## Films that contain platinum and their mean nearest-neighbour distance and surface energy

I calculated the mean nearest-neighbour distance and surface energy of 8 films that contain platinum with PET-OMAD-S, running UPET, and set out the values in the table below.

\begin{tabular}{lrrrr}
\hline
crystal & crystal structure & film & mean nearest-neighbour distance (Å) & surface energy (J/m²) \\
\hline
TiPtSiGe(010) & Pmc2\_1 & 19.6 Å & 2.483 & 1.621 \\
Al3CuPt(11-20) & P3m1 & 6.4 Å & 2.488 & 1.308 \\
PtGe(010) & Pnma & 3.7 Å & 2.503 & 0.999 \\
AlPt(110) & P2\_13 & 10.3 Å & 2.524 & 1.826 \\
HfPtGe2(010) & Pmn2\_1 & 11.5 Å & 2.600 & 1.322 \\
PtSb2(10-10) & P-3m1 & 10.4 Å & 2.625 & 0.874 \\
PtRh(110) & P4/mmm & 9.6 Å & 2.665 & 2.394 \\
PdPtTe4(001) & P2\_1/c & 6.6 Å & 2.677 & 0.295 \\
\hline
\end{tabular}

Of the crystals in the table, PdPtTe4(001) has the largest mean nearest-neighbour distance, 2.677 Å, and TiPtSiGe(010) the smallest, 2.483 Å. I can see no clear relation between mean nearest-neighbour distance and surface energy in this table.